# Band gap, volume per atom, maximum zone-centre phonon frequency without LO shift and minimum optical phonon frequency across crystals that contain sodium

This table gives band gap, volume per atom, maximum zone-centre phonon frequency without LO shift and minimum optical phonon frequency for 7 crystals that contain sodium. Calculations done in GPAW at the PBEsol level.

```
crystal     structure  band gap (eV)  volume per atom (Å³)  max. phonon at Γ, no LO shift (cm⁻¹)  min. optical phonon at Γ (cm⁻¹)
NaGeNO         Pca2_1           2.98                  13.2                                829.91                              111
CsNaSnF6         P3m1           5.27                  17.6                                553.00                              −30
Na2PtS2          Immm           0.60                  19.7                                352.57                               88
Na2Be2SbAs      P-6m2           0.69                  20.6                                615.71                               57
NaAuS        P6_3/mmc           0.00                  20.7                                175.44                               33
Na6BiN          P-6m2           0.00                  24.1                                285.17                             −137
Na6BiP          P-6m2           0.00                  26.8                                214.70                               53
```

Where the band gap is larger, the maximum zone-centre phonon frequency without LO shift is mostly higher as well. Compare CsNaSnF6 and NaGeNO. CsNaSnF6 has the larger band gap, 5.27 eV against 2.98 eV. But its maximum zone-centre phonon frequency without LO shift is lower, 553.00 cm⁻¹ against 829.91 cm⁻¹. The maximum zone-centre phonon frequency without LO shift of NaGeNO is the highest here, 829.91 cm⁻¹. That of NaAuS is the lowest, 175.44 cm⁻¹. In the phonon table, a negative frequency stands for an imaginary one. Such a mode means the structure is unstable as given.